Crystals of space group P-42m that contain phosphorus: mean nearest-neighbour distance and lattice parameter c

Below are the mean nearest-neighbour distance and lattice parameter c of 14 crystals of space group P-42m that contain phosphorus. All values come from calculations with GFN1-xTB in tblite.

```
crystal,mean nearest-neighbour distance (Å),c (Å)
B4As2PN,1.8280,4.41
In4SbAs2P,2.6311,6.16
AlGa2InP4,2.4188,5.69
In4As2PN,2.4051,5.79
In4AsP2N,2.4102,5.80
AlGaIn2P4,2.4343,5.76
Ga4SbAsP2,2.4859,5.78
B4SbAs2P,2.0424,4.78
Al4SbAsP2,2.4056,5.60
In4SbAsP2,2.6232,6.11
Al4SbAs2P,2.4040,5.65
Ga4SbAs2P,2.4957,5.84
Al4As2PN,2.1892,5.29
Al2GaInP4,2.4207,5.63
```

The largest lattice parameter c in the table belongs to In4SbAs2P (6.16 Å), the smallest to B4As2PN (4.41 Å). Crystals with a larger lattice parameter c mostly have a larger mean nearest-neighbour distance as well. Compare In4As2PN and Al2GaInP4. Although the lattice parameter c of In4As2PN is larger (5.79 Å against 5.63 Å), its mean nearest-neighbour distance (2.4051 Å) is smaller than the 2.4207 Å of Al2GaInP4. Also at odds with the tendency are In4AsP2N and AlGaIn2P4. With 5.80 Å against 5.76 Å, In4AsP2N has the larger lattice parameter c, while its mean nearest-neighbour distance is smaller (2.4102 Å compared with 2.4343 Å for AlGaIn2P4). Down one group of the periodic table, the series B4SbAs2P 4.78 Å, Al4SbAs2P 5.65 Å, Ga4SbAs2P 5.84 Å, In4SbAs2P 6.16 Å shows a lattice parameter c that increases at each step.